### Computed formation energy and Drude plasma energy for crystals that contain sulfur

We ran PBE calculations in VASP for 12 crystals that contain sulfur. The table shows the resulting formation energy and Drude plasma energy.

| crystal | structure | formation energy (eV/atom) | Drude plasma energy (eV) |
|---|---|---|---|
| La2YS3 | Immm | -2.1033 | 5.617 |
| La3SeS2 | Immm | -2.1028 | 5.078 |
| LaY2S3 | Immm | -2.0517 | 5.818 |
| La3Se2S | Immm | -2.0476 | 4.853 |
| ScS | rock salt | -1.8660 | 6.501 |
| Sc3S2N | Immm | -1.8088 | 4.656 |
| Sc3SN2 | Immm | -1.7922 | 4.660 |
| CaCuS2 | P4/mmm | -1.0009 | 4.354 |
| TaInS2 | P-6m2 | -0.8709 | 3.716 |
| V3S2 | R32 | -0.4823 | 2.386 |
| TlCo2S2 | I4/mmm | -0.3544 | 3.502 |
| TlCu2S2 | I4/mmm | -0.2587 | 2.789 |

Where the Drude plasma energy is higher, the formation energy is usually lower. ScS is an exception. Its Drude plasma energy is higher than that of La3SeS2 (6.501 eV against 5.078 eV), but its formation energy is higher (-1.8660 eV/atom against -2.1028 eV/atom). The highest Drude plasma energy is found for ScS (6.501 eV), the lowest Drude plasma energy for V3S2 (2.386 eV).